# Computed work function and density of states near the Fermi level for single layers

Here are 6 single layers, each with its work function and density of states near the Fermi level. The numbers come from calculations with revPBE, run in GPAW. The geometries used here were relaxed in advance with PBEsol.

```
crystal   work function (eV)  DOS within 0.2 eV of the Fermi level (states/eV per atom)
WMo3S12                5.118                                                      0.350
HfTe2                  4.507                                                      0.286
ZrSnSe4                5.699                                                      0.191
WMo3Se12               4.687                                                      0.416
In2SnTe4               4.856                                                      0.248
TiVSnS6                5.725                                                      0.460
```

The density of states near the Fermi level is highest for TiVSnS6 (0.460 states/eV per atom) and lowest for ZrSnSe4 (0.191 states/eV per atom). There is no clear link between the work function and the density of states near the Fermi level in these crystals.